**Results for crystals of space group Fd-3m: elastic constant C11, shear modulus, Poisson's ratio and formation energy**

Computed values of the elastic constant C11, shear modulus, Poisson's ratio and formation energy are given for 12 crystals of space group Fd-3m. We used MACE-MPA-0 within MACE.

| crystal | C11 (GPa) | shear modulus (GPa) | Poisson's ratio | formation energy (eV/atom) |
|---|---|---|---|---|
| SnS2 | 66 | 26.4 | 0.2382 | -0.3918 |
| Lu2Ge2O7 | 387 | 115.4 | 0.2643 | -2.8161 |
| Lu2Si2O7 | 430 | 119.8 | 0.2731 | -3.3122 |
| Lu2Zr2O7 | 315 | 87.0 | 0.2768 | -3.5731 |
| Lu2Sn2O7 | 376 | 106.9 | 0.2790 | -2.7572 |
| Ta2Cd2O7 | 269 | 84.2 | 0.2812 | -2.4188 |
| Sn3N4 | 235 | 78.7 | 0.2920 | 0.1244 |
| Co3Te4 | 161 | 43.3 | 0.2936 | -0.1644 |
| RbOs2Se6 | 59 | 15.6 | 0.3191 | -0.1151 |
| Ga2Ge2O7 | 392 | 45.4 | 0.3826 | -1.6803 |
| In3Te4 | 46 | 9.4 | 0.3892 | -0.2979 |
| KFe2S6 | 54 | 8.3 | 0.4191 | -0.2276 |

In most cases, the crystals with a higher shear modulus have a lower formation energy. The trend does not hold for Sn3N4 and In3Te4. Sn3N4 has a shear modulus of 78.7 GPa, which is higher than the 9.4 GPa of In3Te4. Its formation energy of 0.1244 eV/atom is still higher than the -0.2979 eV/atom of In3Te4.

The trend likewise fails for Lu2Ge2O7 and Lu2Zr2O7. With 115.4 GPa against 87.0 GPa, Lu2Ge2O7 has the higher shear modulus. The formation energy of Lu2Ge2O7 (-2.8161 eV/atom) is still higher than that of Lu2Zr2O7 (-3.5731 eV/atom). For the 6 crystals that contain oxygen, the formation energy averages -2.7596 eV/atom. For the others, it averages -0.1787 eV/atom. Moving one element down its group gives Lu2Si2O7 -3.3122 eV/atom, Lu2Ge2O7 -2.8161 eV/atom, Lu2Sn2O7 -2.7572 eV/atom. The formation energy increases steadily. At 0.1244 eV/atom, Sn3N4 shows the highest formation energy of the set. Lu2Zr2O7 shows the lowest, with -3.5731 eV/atom.